### Computed Debye temperature, Young's modulus and elastic constant C44 of selected crystals that contain lithium

Here we collect calculated Debye temperature, Young's modulus and elastic constant C44 for 10 crystals that contain lithium. The calculations used SevenNet-0+D3(BJ) and were run in SevenNet 0.13.0.

```
crystal            structure  elastic Debye temperature (K)  Young's modulus (GPa)  C44 (GPa)
LiNbO3                   R3c                          500.3                  130.3      45.98
NaLi7F8                Fm-3m                          617.7                   97.8      43.22
BaLiF3      cubic perovskite                          385.1                   97.1      38.46
BaLiH3      cubic perovskite                          401.9                   76.5      34.02
LiBS2                  I-42d                          413.6                   57.4      33.47
Li3Cl2F               I4/mmm                          453.5                   58.6      26.02
LiInO2              P4_12_12                          301.6                   58.8      24.24
BaLiCl3     cubic perovskite                          266.1                   48.6      17.00
SrLi3AlTe4             P-43m                          172.8                   27.2       8.59
SrLi3GaTe4             P-43m                          166.2                   26.6       8.40
```

The elastic constant C44 and the Debye temperature tend to go together in this table: a higher elastic constant C44 usually comes with a higher Debye temperature. BaLiF3 and Li3Cl2F go against this trend. BaLiF3 has the higher elastic constant C44 of the two (38.46 GPa against 26.02 GPa), yet its Debye temperature (385.1 K) is lower than that of Li3Cl2F (453.5 K).